**Crystals that contain cobalt: longitudinal speed of sound, elastic constant C13 and elastic constant C44**

Using EAM in LAMMPS, I worked out the longitudinal speed of sound, elastic constant C13 and elastic constant C44 for 18 crystals that contain cobalt, and these calculated values make up the table below.

| crystal | longitudinal speed of sound (km/s) | C13 (GPa) | C44 (GPa) |
|---|---|---|---|
| Fe2CoPd (I4/mmm) | 4.894 | 143.49 | 79.99 |
| FeCo2Ni4Pd (P-4m2) | 5.145 | 142.61 | 100.20 |
| Co2CuAg (P4mm) | 4.602 | 122.87 | 67.36 |
| Fe2CoPt (I4/mmm) | 4.274 | 167.04 | 86.24 |
| Co2Ni4Pd (R-3m) | 5.333 | 108.02 | 60.74 |
| CoCu2Ag (P4/mmm) | 4.299 | 107.79 | 58.05 |
| Co2Ag (CdI2 type) | 4.877 | 103.94 | 46.04 |
| FeCo2Ni (P-6m2) | 5.281 | 94.07 | 50.95 |
| Fe2CoPd (R3m) | 4.800 | 89.70 | 44.34 |
| FeCo6Pt7 (P4/mmm) | 4.417 | 209.03 | 96.18 |
| Ti3Co4 (I4/mmm) | 5.462 | 131.36 | 90.88 |
| CoCu2Ag (R-3m) | 4.306 | 85.77 | 28.69 |
| CoCu (WC type) | 5.011 | 71.92 | 49.48 |
| Co5CuAg6 (P3m1) | 4.532 | 93.61 | 39.42 |
| Al7Co2Ni2Cu4 (P3m1) | 5.122 | 70.68 | 26.39 |
| CoNi4Cu2Pt (P3m1) | 4.575 | 85.00 | 47.63 |
| CoCu3 (P-6m2) | 4.865 | 74.41 | 37.46 |
| Co3NiPd4 (R-3m) | 5.023 | 124.82 | 53.66 |

Of the crystals in the table, FeCo2Ni4Pd has the highest elastic constant C44 (100.20 GPa) and Al7Co2Ni2Cu4 has the lowest elastic constant C44 (26.39 GPa). Broadly speaking, the elastic constant C13 and the elastic constant C44 rise together, though there are some exceptions.

Co5CuAg6 and CoCu are a case where the tendency fails, since Co5CuAg6 has the higher elastic constant C13 (93.61 GPa compared with 71.92 GPa) but an elastic constant C44 that is lower (39.42 GPa compared with 49.48 GPa). Another case that does not fit is Fe2CoPd (I4/mmm) against Ti3Co4. Although Fe2CoPd (I4/mmm) has the higher elastic constant C13, at 143.49 GPa rather than 131.36 GPa, its elastic constant C44 of 79.99 GPa is lower than the 90.88 GPa calculated for Ti3Co4. For the 8 crystals that contain copper, the average elastic constant C44 comes to 44.31 GPa, against 70.92 GPa for the remaining crystals.